Here we have calculated the elastic constant C44, bulk modulus, formation energy and Debye temperature for 10 crystals of space group P6_3mc, using PET-OMAD-S as the method and UPET as the program, and collected the results in a table.

\begin{tabular}{lrrrr}
\hline
crystal & C44 (GPa) & bulk modulus (GPa) & formation energy (eV/atom) & elastic Debye temperature (K) \\
\hline
NaSnAs & 12.32 & 27.8 & -0.315 & 209 \\
KSnSb & 13.83 & 22.0 & -0.345 & 172 \\
NaSnN & 22.20 & 56.5 & -0.171 & 363 \\
NaSnP & 12.38 & 30.5 & -0.312 & 245 \\
MgHgS2 & 12.84 & 57.2 & -0.797 & 203 \\
LaCdGe & 44.07 & 63.1 & -0.553 & 257 \\
CsSnP & 19.28 & 30.5 & -0.356 & 195 \\
TiAlWC & 134.57 & 170.6 & -0.514 & 512 \\
BeHgS2 & 30.01 & 68.4 & -0.516 & 279 \\
HgS & 11.39 & 58.7 & -0.189 & 152 \\
\hline
\end{tabular}

Of all the crystals listed, TiAlWC has the highest Debye temperature (512 K) and HgS the lowest (152 K). There is a clear trend between the elastic constant C44 and the Debye temperature. On the whole, the crystals with a higher elastic constant C44 also show a higher Debye temperature. The comparison of KSnSb with NaSnAs goes against the trend. Although KSnSb has the higher elastic constant C44 of the two, 13.83 GPa rather than 12.32 GPa, its Debye temperature is lower: 172 K against 209 K. A clean comparison is possible when only one element changes, moving down a group of the periodic table. In the series NaSnN 363 K, NaSnP 245 K, NaSnAs 209 K, the Debye temperature falls at every step.